## Results for sulfur vacancies: maximum shift of a host atom, defect formation energy and outward shift of the neighbours

This table covers 10 sulfur vacancies. The maximum shift of a host atom, defect formation energy and outward shift of the neighbours shown for each were computed with PBE+D3(BJ), and the runs were done in VASP.

```
crystal	crystal structure	defect	max. shift of a host atom (Å)	defect formation energy (eV)	mean outward shift of neighbours (Å)
CrWSe2S2	P3m1	S vacancy (next to 3 W), cell of 23 atoms	0.061	3.4	-0.05
W2SeS3	P-6m2	S vacancy (site 3 of 3), cell of 35 atoms	0.030	3.5	-0.03
WMo3Se2S6	Cm	S vacancy (site 3 of 6), cell of 23 atoms	0.035	3.3	-0.03
NbWMo2S8	P3m1	S vacancy (site 5 of 8), cell of 35 atoms	0.091	3.4	0.01
Pt3SeS5	P3m1	S vacancy (site 3 of 5), cell of 35 atoms	0.126	2.1	0.04
TiMoSe2S2	P3m1	S vacancy (site 2 of 4), cell of 35 atoms	0.140	3.6	0.07
Nb2SeS3	P3m1	S vacancy (site 3 of 3), cell of 23 atoms	0.326	2.8	0.17
Zr2Hf3S10	P-3m1	S vacancy (site 2 of 5), cell of 44 atoms	0.331	3.6	0.31
Zr2SeS3	P-3m1	S vacancy (site 2 of 3), cell of 35 atoms	0.353	3.5	0.34
ZrMoTeS3	P3m1	S vacancy (site 1 of 6), cell of 35 atoms	1.475	2.8	0.37
```

The maximum shift of a host atom is largest for the S vacancy in ZrMoTeS3, with 1.475 Å, and smallest for the S vacancy in W2SeS3, with 0.030 Å. The maximum shift of a host atom and the outward shift of the neighbours tend to move in the same direction here, so crystals with a larger maximum shift of a host atom generally have a larger outward shift of the neighbours. Compare the S vacancy in CrWSe2S2 and the S vacancy in W2SeS3. The maximum shift of a host atom is larger for the S vacancy in CrWSe2S2 (0.061 Å against 0.030 Å), but the outward shift of the neighbours of the S vacancy in CrWSe2S2 is smaller (-0.05 Å against -0.03 Å), contrary to the trend. Taking only the 3 crystals that contain zirconium, the mean maximum shift of a host atom is 0.720 Å. The remaining crystals average 0.116 Å. Defects are taken as neutral, and atoms removed or added are exchanged with the pure elements.